Here 14 crystals that contain phosphorus are set out with their minimum optical phonon frequency, volume per atom and band gap. None of these figures is measured: each was computed with PBE in VASP 6.6.1.

| crystal | structure | min. optical phonon at Γ (cm⁻¹) | volume per atom (Å³) | band gap (eV) |
|---|---|---|---|---|
| Ru2AsP | Pmc2_1 | 94.65 | 14.73 | 0.00 |
| NiP2 | C2/c | 107.17 | 14.88 | 0.35 |
| FePCl | Pmn2_1 | 123.20 | 15.49 | 0.61 |
| AlGaPN | R3m | 116.41 | 15.95 | 0.00 |
| TaNbAsP | Imm2 | 152.05 | 16.81 | 0.00 |
| GaBSbP | Pmm2 | 88.45 | 19.43 | 0.00 |
| Al3AsP2 | Imm2 | 110.97 | 21.70 | 1.49 |
| LiPSe2 | Cc | 60.09 | 22.00 | 0.87 |
| Na3PSe4 | I-43m | 57.96 | 25.11 | 1.14 |
| Ga2InSbP2 | P3m1 | 44.02 | 25.66 | 0.00 |
| AlSbP2 | R3m | 55.99 | 26.76 | 0.00 |
| SrCdPCl | Pmm2 | 34.00 | 27.25 | 0.00 |
| AlInBiP | Pmm2 | 44.51 | 29.32 | 0.00 |
| Cs2Rb2PBr | R-3m | 32.12 | 51.56 | 0.00 |

The highest minimum optical phonon frequency in the table belongs to TaNbAsP, at 152.05 cm⁻¹, and the lowest to Cs2Rb2PBr, at 32.12 cm⁻¹. As a general tendency, where the minimum optical phonon frequency is higher, the volume per atom is smaller. Compare TaNbAsP with Ru2AsP: TaNbAsP has the higher minimum optical phonon frequency, 152.05 cm⁻¹ as against 94.65 cm⁻¹, and yet its volume per atom (16.81 Å³) is larger than that of Ru2AsP (14.73 Å³). If we group together the 3 crystals that contain arsenic, their minimum optical phonon frequencies average 119.22 cm⁻¹. The other crystals average 69.45 cm⁻¹. As a rule, PBE gives band gaps that are smaller than those measured.